### Maximum atomic spin moment and gap between filled and empty levels of point defects in crystals that contain magnesium

Entries: 7 point defects in crystals that contain magnesium. For each, maximum atomic spin moment and gap between filled and empty levels as calculated with DD-RSH-CAM (unnamed code). Geometry from a prior relaxation with r2SCAN.

| crystal | crystal structure | defect | max. spin moment of an atom (μB) | gap between filled and empty levels (eV) |
|---|---|---|---|---|
| La2MgGeO6 | R-3 | In-doped, cell of 40 atoms | 0.127 | 0.0 |
| Mg2AlAgS4 | I-42m | Na-doped, cell of 40 atoms | 0.080 | 0.5 |
| MgCu2SiS4 | Pmn2_1 | Sb-doped, cell of 32 atoms | 0.201 | 1.2 |
| Mg6NiO8 | Fm-3m | Mg interstitial, cell of 31 atoms | 1.339 | 3.3 |
| MgWO4 | P2/c | Ag-doped, cell of 24 atoms | 0.664 | 3.3 |
| MgCN2 | P6_3/mmc | Au-doped, cell of 72 atoms | 0.525 | 3.4 |
| MgTa2O6 | P4_2/mnm | Ru-doped, cell of 36 atoms | 2.038 | 3.8 |

In most rows a larger maximum atomic spin moment goes with a larger gap between filled and empty levels. Exception: the Mg interstitial in Mg6NiO8 has the larger maximum atomic spin moment (1.339 μB vs 0.525 μB for Au-doped MgCN2), but its gap between filled and empty levels is smaller (3.3 eV vs 3.4 eV). Mean maximum atomic spin moment: 1.042 μB for the 4 crystals that contain oxygen, 0.269 μB for the others.